# Crystals that contain barium: volume per atom and formation energy

What follows are the calculated volume per atom and formation energy of 10 crystals that contain barium. The method was MACE-MPA-0, and the program was MACE. The mean atomic mass is not a computed result. It follows directly from each formula.

| crystal | structure | volume per atom (Å³) | formation energy (eV/atom) | mean atomic mass (u) |
|---|---|---|---|---|
| Ba2CdSe3 | Pnma | 32.407 | -1.587 | 104.0 |
| Ba2TaNbO6 | P4/mmm | 14.233 | -2.963 | 64.5 |
| Ba2Li2Mg2O5 | P-3m1 | 13.355 | -2.257 | 37.9 |
| BaSrPb2O6 | Imm2 | 15.895 | -1.859 | 73.5 |
| Ba2Au3Bi3O8 | R32 | 17.788 | -1.135 | 101.3 |
| BaNi2As2 | C2/m | 20.436 | -0.655 | 80.9 |
| KBa2Nb3O9 | P-3m1 | 14.003 | -2.832 | 49.1 |
| Ba2CaHf3O9 | Amm2 | 14.562 | -3.487 | 66.3 |
| Ba2SrSn3O9 | Cmmm | 14.387 | -2.332 | 57.5 |
| BaCu | P6_3/mmc | 37.028 | -0.065 | 100.4 |

Of all the crystals here, BaCu has the largest volume per atom, at 37.028 Å³. Ba2Li2Mg2O5 has the smallest, at 13.355 Å³. Look down the table, and a pattern appears. A higher mean atomic mass generally goes with a larger volume per atom. Ba2CdSe3 and BaCu break the pattern. The mean atomic mass of Ba2CdSe3, 104.0 u, is higher than the 100.4 u of BaCu. Even so, its volume per atom is smaller: 32.407 Å³ against 37.028 Å³. The mean atomic mass barely separates Ba2Au3Bi3O8 (101.3 u) from BaCu (100.4 u). The volume per atom does, at 17.788 Å³ and 37.028 Å³.